# Crystals of space group P-3m1 that contain oxygen, calculated elastic constant C13, shear modulus and elastic constant C12

The table lists 9 crystals of space group P-3m1 that contain oxygen with their elastic constant C13, shear modulus and elastic constant C12, calculated with PBE in the unnamed code.

| crystal | C13 (GPa) | shear modulus (GPa) | C12 (GPa) |
|---|---|---|---|
| ScGaCu2O4 | 94.5 | 49.8 | 74.16 |
| Ba3ZrNb2O9 | 110.8 | 87.2 | 101.83 |
| ScInCu2O4 | 94.7 | 41.4 | 67.53 |
| Sr2MgNb2PbO9 | 80.9 | 74.8 | 85.92 |
| ScAlCu2O4 | 94.8 | 55.9 | 75.03 |
| ScAlAg2O4 | 71.5 | 45.5 | 75.42 |
| YScAl2O6 | 142.0 | 90.8 | 121.98 |
| BaSr2MgGe2O8 | 40.4 | 51.2 | 55.89 |
| V2In4O7 | 14.8 | 9.0 | 37.11 |

Elastic constant C13: maximum for YScAl2O6 (142.0 GPa), minimum for V2In4O7 (14.8 GPa). Where the elastic constant C12 is higher, the elastic constant C13 is mostly higher too. An exception is ScAlAg2O4: its elastic constant C12 is higher than that of ScInCu2O4 (75.42 GPa against 67.53 GPa), yet its elastic constant C13 is lower (71.5 GPa against 94.7 GPa). Split by whether they contain scandium, the crystals give mean elastic constants C13 of 99.5 GPa (5 crystals) and 61.7 GPa (the rest).